**Band gap and effective hole mass of crystals that contain oxygen**

For 9 crystals that contain oxygen, the band gap and effective hole mass were calculated with rev-vdW-DF2 in VASP. The results are listed in the table below.

\begin{tabular}{lrr}
\hline
crystal & band gap (eV) & hole mass (mₑ) \\
\hline
SnPb3O4 (I4mm) & 0.93 & 2.908 \\
Si3GeO8 (I-42m) & 3.66 & 2.635 \\
KAsO2 (R-3m) & 0.59 & 1.911 \\
CrWO6 (P2\_1/m) & 0.99 & 1.724 \\
MgGe3O4 (Amm2) & 1.24 & 1.474 \\
SnPO3 (C2/m) & 1.90 & 1.316 \\
ZnSn2O3 (P4mm) & 1.25 & 0.852 \\
MgPbO2 (Amm2) & 0.77 & 0.754 \\
TaSn2SbO6 (Amm2) & 1.24 & 0.661 \\
\hline
\end{tabular}

Knowing the effective hole mass of a crystal in this table does not allow a useful estimate of its band gap. SnPb3O4 has the largest effective hole mass in the table (2.908 mₑ). The smallest effective hole mass is found for TaSn2SbO6 (0.661 mₑ).